Worked example with sulfur-doped crystals: density of states near the Fermi level and change in volume per atom

The table below lists the density of states near the Fermi level and change in volume per atom of 6 sulfur-doped crystals, all calculated with r2SCAN in GPAW 26.7.0.

```
crystal     crystal structure                     defect  DOS within 0.4 eV of the Fermi level (states/eV per atom)  change in volume (%)
B3PN2                    P3m1  S-doped, cell of 24 atoms                                                       0.09                   6.0
Si3C                     R-3m  S-doped, cell of 32 atoms                                                       0.09                   4.5
Ge                    diamond  S-doped, cell of 54 atoms                                                       0.10                   0.8
AlIn2Sb2As               P3m1  S-doped, cell of 24 atoms                                                       0.13                  −1.7
YSc3B8                 P6/mmm  S-doped, cell of 24 atoms                                                       0.26                   1.9
MoB2                   P6/mmm  S-doped, cell of 24 atoms                                                       0.28                  14.3
```

A first guess might be that density of states near the Fermi level and change in volume per atom go together, but in this table they show no clear relation. Looking down the column, S-doped MoB2 has the largest change in volume per atom in the table (14.3 %), while S-doped AlIn2Sb2As has the smallest (−1.7 %).